For 7 crystals that contain gallium I calculated the band gaps with PBEsol, running the calculations in FLEUR. The results are in the table that follows. Before these calculations, I relaxed the crystal structures with PBE. Unlike the other columns, the mean atomic mass follows from the formula alone. As a rule, PBEsol gives band gaps that are smaller than measured ones.

```
crystal,structure,mean atomic mass (u),band gap (eV)
ScGaO3,R-3,32.5,4.2
Sc3GaN4,Pmm2,32.6,1.0
YAl2GaN4,Cmmm,33.6,1.9
Al2Ga3InP6,Pm,47.0,1.4
GaInP2,P3m1,61.6,0.4
Li2GaPt,F-43m,69.7,0.0
Mn2GaAg4Si,R-3m,79.9,0.0
```

Compare ScGaO3 with Sc3GaN4. With 32.5 u and 32.6 u, the two are almost alike in mean atomic mass, yet the band gap is 4.2 eV for ScGaO3 and 1.0 eV for Sc3GaN4. As a tendency, the band gap falls as the mean atomic mass rises in this table. The tendency does not hold for YAl2GaN4 and Sc3GaN4. The mean atomic mass of YAl2GaN4 is 33.6 u and that of Sc3GaN4 is 32.6 u, but the band gap of YAl2GaN4, 1.9 eV, is larger than the 1.0 eV of Sc3GaN4.